For 11 films with (11-20) faces, the table gives the density of states near the Fermi level, work function and surface energy, all calculated in VASP at the PBEsol level.

| crystal | crystal structure | film | DOS within 0.2 eV of the Fermi level (states/eV per atom) | work function (eV) | surface energy (J/m²) |
|---|---|---|---|---|---|
| TaHgS2(11-20) | R-3m | 5.0 Å | 0.263 | 5.17 | 0.71 |
| CoNiPt(11-20) | P3m1 | 5.2 Å | 1.273 | 4.86 | 2.37 |
| NaCu4S4(11-20) | P-3m1 | 7.5 Å | 0.344 | 4.85 | 0.50 |
| NiPd(11-20) | R-3m | 8.0 Å | 1.653 | 4.77 | 2.07 |
| WMo2N3(11-20) | P-6m2 | 8.5 Å | 0.582 | 4.44 | 2.18 |
| HfBe2(11-20) | P6/mmm | 5.7 Å | 0.901 | 4.35 | 2.70 |
| Al5Ag2(11-20) | R-3m | 7.2 Å | 0.348 | 4.09 | 1.11 |
| Ta2CN(11-20) | P3m1 | 9.7 Å | 0.488 | 4.00 | 1.79 |
| Li2Si(11-20) | R-3m | 6.5 Å | 0.247 | 3.58 | 0.69 |
| Hf2HC(11-20) | R-3m | 9.8 Å | 0.516 | 3.45 | 2.94 |
| ZrTi2NbN4(11-20) | R3m | 4.6 Å | 0.596 | 3.36 | 2.84 |

At 1.653 states/eV per atom, the density of states near the Fermi level of NiPd(11-20) is the highest density of states near the Fermi level here. The lowest density of states near the Fermi level is that of Li2Si(11-20), at 0.247 states/eV per atom. There is a general tendency here: the density of states near the Fermi level is mostly higher where the surface energy is higher. Hf2HC(11-20) and NiPd(11-20) go against the trend. With 2.94 J/m² against 2.07 J/m², Hf2HC(11-20) has the higher surface energy, yet its density of states near the Fermi level of 0.516 states/eV per atom is lower than the 1.653 states/eV per atom of NiPd(11-20).